Table of band gaps: crystals that contain calcium

Values: band gaps of 12 crystals that contain calcium, obtained from mTASK calculations run in VASP. Each structure was first relaxed with r2SCAN. The mean atomic mass follows directly from the formula.

```
crystal    structure  mean atomic mass (u)  band gap (eV)
SrCaRu2O6     P4/mmm                 42.58           0.00
CaGe2         rutile                 61.78           0.00
CaMoN2      P6_3/mmc                 41.01           0.22
Ca2AuAs      Heusler                 88.01           1.07
Ca6Si2SO        C2/m                 34.47           1.64
CaC2          rutile                 21.37           3.44
Ca5SeS4         C2/m                 40.76           4.08
CaMoO4        I4_1/a                 33.34           4.52
CaSnO3           R-3                 41.36           5.16
CaSO4           Cmcm                 22.69           9.37
CaF2        fluorite                 26.02          11.32
CaF2            Pnnm                 26.02          11.76
```

Where the band gap is larger, the mean atomic mass tends to be lower. Compare CaSnO3 and Ca6Si2SO: the band gap is 5.16 eV against 1.64 eV, so larger for CaSnO3, but the mean atomic mass of CaSnO3, 41.36 u, is higher than the 34.47 u of Ca6Si2SO.